## Distance to the site's neighbours and density of states near the Fermi level in point defects in crystals that contain niobium from calculations

The table below gives the distance to the site's neighbours and density of states near the Fermi level for 8 point defects in crystals that contain niobium. All numbers come from GFN1-xTB calculations run in tblite 0.8.0.

| crystal | crystal structure | defect | mean distance to neighbours (Å) | DOS within 0.4 eV of the Fermi level (states/eV per atom) |
|---|---|---|---|---|
| NbSe2 | – | 7.14% P, sheet | 2.394 | 0.95 |
| NbWS4 | – | 6.25% P, sheet | 2.442 | 0.64 |
| NbSeS | – | 25% Ta, sheet | 2.520 | 0.92 |
| TaNbW2S8 | – | Cl-doped, sheet, cell of 36 atoms | 2.574 | 0.42 |
| TiNbS4 | Cmmm | Cl-doped, cell of 24 atoms | 2.701 | 0.86 |
| NbS2 | – | Te-doped, sheet, cell of 36 atoms | 2.759 | 0.74 |
| NbMo3S8 | Pmm2 | Sb-doped, cell of 24 atoms | 2.774 | 0.38 |
| Nb3S4 | P6_3/m | Te-doped, cell of 28 atoms | 2.798 | 1.06 |

I could not find a clear trend between the density of states near the Fermi level and the distance to the site's neighbours in this table. The table spans values of the distance to the site's neighbours from 2.394 Å to 2.798 Å. The top value is found for Te-doped Nb3S4. The bottom value is found for NbSe2 with 7.14% P.